**Results for crystals that contain selenium: mean nearest-neighbour distance, band gap, formation energy and density**

The table below lists the mean nearest-neighbour distance, band gap, formation energy and density of 9 crystals that contain selenium. All values were calculated with PBEsol+D3(BJ) in GPAW 26.7.0.

```
crystal        structure  mean nearest-neighbour distance (Å)  band gap (eV)  formation energy (eV/atom)  density (g/cm³)
Ga8Te2Se3S3         P3m1                                 2.44            0.5                       −0.50              5.1
GaSe         zinc blende                                 2.60            0.0                       −0.11              4.6
AlCdAsSe             R3m                                 2.46            1.2                       −0.42              5.0
ZnAlAsSe             R3m                                 2.41            1.5                       −0.48              4.6
Se3S               Im-3m                                 2.70            0.0                        0.10              5.7
Hg4TeSe3           P-43m                                 2.66            0.0                       −0.13              8.2
SeS3               Im-3m                                 2.58            0.0                        0.13              4.2
Zn2SeS               R3m                                 2.33            1.5                       −0.73              5.0
Zn3SeS2           P6_3mc                                 2.32            1.7                       −0.77              4.8
```

Across most of the table, the crystals with a higher formation energy are the ones with a smaller band gap. One exception is AlCdAsSe compared with Ga8Te2Se3S3: its formation energy is higher, −0.42 eV/atom against −0.50 eV/atom, but its band gap of 1.2 eV is larger than the 0.5 eV of Ga8Te2Se3S3. The highest formation energy in the table belongs to SeS3 (0.13 eV/atom), and the lowest to Zn3SeS2 (−0.77 eV/atom). If only the 3 crystals that contain zinc are considered, the mean formation energy is −0.66 eV/atom. The remaining crystals give a mean of −0.15 eV/atom.